**Table: mean nearest-neighbour distance, longitudinal speed of sound and transverse speed of sound of crystals of space group I4/mmm that contain selenium**

This table holds mean nearest-neighbour distance, longitudinal speed of sound and transverse speed of sound of 11 crystals of space group I4/mmm that contain selenium, each computed with PET-OMAD-S using UPET.

```
crystal     mean nearest-neighbour distance (Å)  longitudinal speed of sound (km/s)  transverse speed of sound (km/s)
Te5Se3                                   2.9690                                3.53                             1.483
Sn4PbSe5                                 2.9628                                3.44                             1.812
Pb3SeS2                                  2.9457                                3.23                             1.734
Pb5SeS4                                  2.9442                                3.29                             1.764
SnPb2SeS2                                2.9242                                3.41                             1.812
Cd5Te4Se                                 2.8999                                3.40                             1.755
ZnPb3Se2S2                               2.7442                                3.32                             1.708
Mg4Te2SeS                                2.6586                                4.80                             2.784
SrCu2Se2                                 2.6262                                3.85                             1.948
TlCu2Se2                                 2.6152                                2.89                             1.468
Bi2SeO2                                  2.5032                                3.59                             1.773
```

The longitudinal speed of sound is highest for Mg4Te2SeS and lowest for TlCu2Se2, at 4.80 km/s and 2.89 km/s. Crystals with a higher transverse speed of sound mostly have a higher longitudinal speed of sound.

Not every pair follows this. For Pb5SeS4 the transverse speed of sound is 1.764 km/s, for Te5Se3 it is 1.483 km/s, yet the longitudinal speed of sound of Pb5SeS4, at 3.29 km/s, is lower than the 3.53 km/s of Te5Se3. Of the entries, 3 contain tellurium. Their longitudinal speed of sound averages 3.91 km/s, that of the others 3.38 km/s. Some of these crystals exist only on paper, and the calculations do not tell which of them can be made.